Selected crystals of space group Imm2 that contain phosphorus and their calculated lattice thermal conductivity at 300 K and density

This table gives calculated values of the lattice thermal conductivity at 300 K and density for 9 crystals of space group Imm2 that contain phosphorus. The calculations used r2SCAN and were carried out in the unnamed plane-wave code.

<table>
<tr><th>crystal</th><th>lattice thermal conductivity at 300 K (W/(m K))</th><th>density (g/cm³)</th></tr>
<tr><td>GaIn4Bi2P3</td><td>2.85</td><td>5.92</td></tr>
<tr><td>GaIn4As2P3</td><td>20.44</td><td>5.00</td></tr>
<tr><td>In5As4P</td><td>24.42</td><td>5.38</td></tr>
<tr><td>CuSi2P3</td><td>29.74</td><td>3.30</td></tr>
<tr><td>AlGaInP3</td><td>34.55</td><td>3.82</td></tr>
<tr><td>Al3Sb2P</td><td>37.94</td><td>3.76</td></tr>
<tr><td>In5AsP4</td><td>38.29</td><td>4.88</td></tr>
<tr><td>Ga5AsP4</td><td>48.27</td><td>4.39</td></tr>
<tr><td>Al5AsP4</td><td>49.08</td><td>2.64</td></tr>
</table>

As a rule, though with some deviations, the crystals whose density is higher are those whose lattice thermal conductivity at 300 K is lower. A counterexample is provided by In5AsP4 and CuSi2P3. With a density of 4.88 g/cm³, In5AsP4 exceeds the 3.30 g/cm³ of CuSi2P3 in this respect, yet its lattice thermal conductivity at 300 K is higher: 38.29 W/(m K), as opposed to 29.74 W/(m K) for CuSi2P3. For the crystals Al5AsP4 2.64 g/cm³, Ga5AsP4 4.39 g/cm³, In5AsP4 4.88 g/cm³, related by substitution of one element down a group of the periodic table, each step brings an increase in the density. Among the crystals in the table, 5 contain indium. Their mean density is 5.00 g/cm³, compared with 3.52 g/cm³ for the remainder. The density ranges from 2.64 g/cm³ for Al5AsP4 to 5.92 g/cm³ for GaIn4Bi2P3.